**Calculated maximum gap near the Fermi level, substitution energy and maximum atomic spin moment for scandium-doped crystals**

Using the unnamed code at the PBEsol level, we computed the maximum gap near the Fermi level, substitution energy and maximum atomic spin moment of 6 scandium-doped crystals. The table collects these results.

| crystal | crystal structure | defect | max. gap near the Fermi level (eV) | substitution energy (eV) | max. spin moment of an atom (μB) |
|---|---|---|---|---|---|
| LiLa2FeO6 | R-3 | Sc-doped, cell of 40 atoms | 0.71 | 1.33 | 2.214 |
| SrO2 | Cmcm | Sc-doped, cell of 48 atoms | 2.14 | −1.06 | 0.602 |
| CaAl2O4 | P2_1/m | Sc-doped, cell of 28 atoms | 4.35 | 1.73 | 0.493 |
| Zr2HfGeO8 | Pm | Sc-doped, cell of 24 atoms | 3.99 | 2.69 | 0.232 |
| CaWO4 | I4_1/a | Sc-doped, cell of 48 atoms | 3.69 | 1.08 | 0.162 |
| Sr3V2O8 | R-3m | Sc-doped, cell of 52 atoms | 3.42 | 1.67 | 0.104 |

Compare the maximum gap near the Fermi level with the substitution energy: where one is larger, the other is usually higher too. Compare Sc-doped SrO2 with Sc-doped LiLa2FeO6. Although Sc-doped SrO2 has the larger maximum gap near the Fermi level of the two (2.14 eV against 0.71 eV), its substitution energy of −1.06 eV is lower than the 1.33 eV of Sc-doped LiLa2FeO6. The maximum gap near the Fermi level is largest for Sc-doped CaAl2O4, at 4.35 eV, and smallest for Sc-doped LiLa2FeO6, at 0.71 eV. Each defect is neutral, and its energy is taken with the pure elements as the source and sink of atoms.